### Calculated transverse speed of sound, formation energy and shear modulus of crystals that contain cadmium

Below are calculated values of transverse speed of sound, formation energy and shear modulus for 11 crystals that contain cadmium. All calculations used MACE-MPA-0 in MACE.

```
crystal       structure  transverse speed of sound (km/s)  formation energy (eV/atom)  shear modulus (GPa)
MgCd             P4/mmm                             1.473                     -0.0948                   11
TlCdSbS             R3m                             1.417                     -0.1634                   12
Cd3Hg2Te3Se2        R3m                             1.447                     -0.3981                   13
SrCd2Sb2          P-3m1                             1.575                     -0.5210                   15
ZnCd2HgS4            Pm                             1.794                     -0.5440                   17
Cd2GeSnAsP3          Pc                             1.964                     -0.0684                   18
CdGeAs2           I-42d                             1.905                     -0.1001                   19
Mg4CdTe4Se         R-3m                             2.066                     -0.7763                   22
MgZn2CdO4            P1                             2.332                     -1.7229                   27
MgZn3CdO5            Cm                             2.611                     -1.7098                   36
ZnCdSi2O6            R3                             3.275                     -2.1940                   55
```

As a rule, the formation energy is lower for the crystals whose shear modulus is higher. Cd2GeSnAsP3 departs from the tendency relative to TlCdSbS: a higher shear modulus (18 GPa against 12 GPa) with a higher formation energy (-0.0684 eV/atom against -0.1634 eV/atom). Averaged over the 3 crystals that contain oxygen, the formation energy is -1.8756 eV/atom. Over the remaining crystals it is -0.3333 eV/atom. Cd2GeSnAsP3 has the highest formation energy in the table, -0.0684 eV/atom, and ZnCdSi2O6 the lowest, -2.1940 eV/atom.